Below are calculated formation energy, elastic constant C11 and elastic constant C13 for 11 crystals that contain cadmium. The calculations used PET-OMat-S and ran in UPET.

| crystal | formation energy (eV/atom) | C11 (GPa) | C13 (GPa) |
|---|---|---|---|
| CdSnSb2 (R3m) | 0.0051 | 55.31 | 20.6 |
| Cd2BiAsSe6 (P31m) | -0.1790 | 47.86 | 14.9 |
| CdCu2HgS4 (P3m1) | -0.2056 | 79.47 | 45.9 |
| Cd3Hg3Te5Se (P3m1) | -0.3191 | 53.06 | 21.2 |
| Cd2HgS3 (P3m1) | -0.4715 | 81.42 | 34.6 |
| CdPb4Se5 (I4/mmm) | -0.5338 | 69.93 | 13.1 |
| Mn2Cd4Se3S3 (P3m1) | -0.5712 | 70.66 | 34.4 |
| Cd4Se3S (P3m1) | -0.6253 | 68.27 | 32.4 |
| Mg4Cd4Te7Se (P3m1) | -0.6935 | 53.83 | 23.0 |
| Mg2CdSn2S5 (I4/mmm) | -0.7752 | 102.61 | 25.6 |
| MgCd3SeS3 (R3m) | -0.8241 | 76.49 | 34.5 |

As a rule, the elastic constant C13 goes up with the elastic constant C11. It is a tendency, not a law. Not every crystal fits. CdPb4Se5 has a higher elastic constant C11 than Cd3Hg3Te5Se, 69.93 GPa against 53.06 GPa. Yet its elastic constant C13 is lower, 13.1 GPa against 21.2 GPa. At the top for elastic constant C13 stands CdCu2HgS4, with 45.9 GPa. At the bottom stands CdPb4Se5, with 13.1 GPa.